### Band gaps for a set of crystals that contain sulfur

In this exercise we work with 9 crystals that contain sulfur, whose band gaps were computed at the r2SCAN level in VASP. All geometries come from an earlier relaxation with PBE. The mean atomic mass is not a calculated result: it follows directly from the formula.

| crystal | mean atomic mass (u) | band gap (eV) |
|---|---|---|
| TiS (zinc blende) | 40.0 | 0.00 |
| TiSn3S8 (R-3m) | 55.0 | 0.81 |
| ZnHgS2 (P3m1) | 82.5 | 0.38 |
| ZnS2 (Pa-3) | 43.2 | 1.82 |
| HfSnS4 (Cmmm) | 70.9 | 0.00 |
| Zn4P2S (P4/mmm) | 50.8 | 0.00 |
| Ni2W2CS (Pmn2_1) | 88.2 | 0.00 |
| Pb4Te2SeS (Pmm2) | 149.4 | 0.74 |
| CsFeS2 (Immm) | 63.2 | 1.35 |

Within this table, band gap and mean atomic mass show no clear relation.